## A table of electron affinity and ionisation energy for films that contain aluminium

Here we have 8 films that contain aluminium. For each one the table gives the electron affinity and ionisation energy. These are calculated values, from PBEsol+D3(BJ) runs in VASP. Before these calculations, each structure was relaxed with PBE.

```
crystal,crystal structure,film,electron affinity (eV),ionisation energy (eV)
AlInAs2(11-20),R3m,8.4 Å,4.0,5.202
Al2CS(11-20),R3m,8.7 Å,4.1,4.639
Al2Ga3As5(100),Imm2,8.1 Å,4.1,5.154
Al2InN3(11-20),P3m1,9.8 Å,4.2,5.275
Al2InP2N(11-20),P3m1,7.5 Å,4.2,5.322
AlInO3(010),Cc,12.3 Å,4.5,6.555
AlGa2As2N(100),I-4m2,3.8 Å,4.5,4.914
Al6SbAs4P(010),Cm,6.1 Å,5.1,5.140
```

Now compare electron affinity and ionisation energy. In this table there is no clear relation between them.